Computed net spin moment per atom and work function of films with (110) faces that contain cobalt

Scope: 11 films with (110) faces that contain cobalt. Quantities: net spin moment per atom and work function. All were calculated with PBEsol in VASP 6.6.1. Structures were not relaxed in these runs. They had been relaxed earlier with PBE.

```
crystal          crystal structure                     film  net moment per atom (μB)  work function (eV)
CoMoSi(110)           half-Heusler                    9.8 Å                       0.0               4.739
FeCoNi2Si4(110)                  –   9 Å, Fe at the surface                       0.2               4.926
TiCo(110)                CsCl type                   12.7 Å                       0.2               4.185
Al2CoRh(110)                P4/mmm                    4.2 Å                       0.2               4.780
CoSi(110)                CsCl type                   13.8 Å                       0.2               4.902
CoAu(110)                   P4/mmm                    9.8 Å                       0.9               4.995
MnAlCoCu(110)                 P4mm                    8.3 Å                       1.1               4.661
FeCo2Ge(110)               Heusler                    8.1 Å                       1.3               4.808
Co(110)                        fcc                   20.0 Å                       1.7               4.499
Fe3Co2(110)                      –  10 Å, Co at the surface                       2.2               4.855
FeCo(110)                CsCl type                   12.1 Å                       2.2               4.921
```

CoAu(110) has the largest work function in the table, at 4.995 eV. TiCo(110) has the smallest, at 4.185 eV. The net spin moment per atom does not follow the work function in any clear way in this set. FeCoNi2Si4(110) and FeCo(110) have nearly the same work function (4.926 eV and 4.921 eV). Their net spin moment per atom differs clearly: 0.2 μB against 2.2 μB.